The surface energy, minimum direct gap, electron affinity and mean nearest-neighbour distance of 9 films with (11-20) faces, calculated at the PBEsol+D3 level with SIESTA, are listed in the table.

| crystal | crystal structure | film | surface energy (J/m²) | minimum direct gap (eV) | electron affinity (eV) | mean nearest-neighbour distance (Å) |
|---|---|---|---|---|---|---|
| MgZnSe2(11-20) | R3m | 6.1 Å | 0.716 | 2.46 | 3.3 | 2.45 |
| MgGeN2(11-20) | P3m1 | 9.6 Å | 1.504 | 0.74 | 3.9 | 1.87 |
| LaAuO2(11-20) | R-3m | 5.8 Å | 1.163 | 2.11 | 1.5 | 2.07 |
| CdTe(11-20) | wurtzite | 6.9 Å | 0.417 | 2.09 | 3.3 | 2.77 |
| GaInSb2(11-20) | P3m1 | 6.8 Å | 0.586 | 0.96 | 4.3 | 2.70 |
| CdS(11-20) | wurtzite | 8.3 Å | 0.615 | 2.07 | 4.0 | 2.47 |
| Zn3Te2Se(11-20) | P3m1 | 4.3 Å | 0.459 | 2.67 | 2.9 | 2.50 |
| CdO(11-20) | wurtzite | 9.1 Å | 1.201 | 0.65 | 5.3 | 2.15 |
| InN(11-20) | wurtzite | 9.0 Å | 1.644 | 0.56 | 4.9 | 2.13 |

A broad inverse correlation between surface energy and mean nearest-neighbour distance is observed, with a higher surface energy mostly going together with a smaller mean nearest-neighbour distance. This tendency is not followed by GaInSb2(11-20) and Zn3Te2Se(11-20). Although the surface energy of GaInSb2(11-20) is higher (0.586 J/m² against 0.459 J/m²), its mean nearest-neighbour distance of 2.70 Å is larger than the 2.50 Å of Zn3Te2Se(11-20). The upper end of the mean nearest-neighbour distance range is occupied by CdTe(11-20) (2.77 Å) and the lower end by MgGeN2(11-20) (1.87 Å).